Elastic constant C33, elastic constant C11 and density of crystals that contain aluminium

The table lists the elastic constant C33, elastic constant C11 and density of 9 crystals that contain aluminium, calculated with SevenNet-l3i5 in SevenNet 0.13.0.

| crystal | C33 (GPa) | C11 (GPa) | density (g/cm³) |
|---|---|---|---|
| Sc3AlO6 (R3) | 249.8 | 319 | 3.86 |
| LuAlIn2O6 (R3) | 207.7 | 289 | 7.29 |
| Ti3V3Al2C4 (P3m1) | 239.5 | 288 | 4.64 |
| AlAgPtIr (P4mm) | 194.9 | 241 | 14.00 |
| AlGaHg2O4 (P-3m1) | 297.9 | 227 | 8.91 |
| Sc5AlN6 (P31m) | 204.1 | 198 | 3.57 |
| Al2GaB2N5 (R3m) | 566.5 | 180 | 3.98 |
| Al3Cu3Ru2 (P-6m2) | 209.9 | 176 | 6.70 |
| AlB6Sb7 (R3) | 159.6 | 141 | 5.61 |

No consistent trend connects the density with the elastic constant C33 in this table. Across the table, the density spans from 3.57 g/cm³ for Sc5AlN6 up to 14.00 g/cm³ for AlAgPtIr.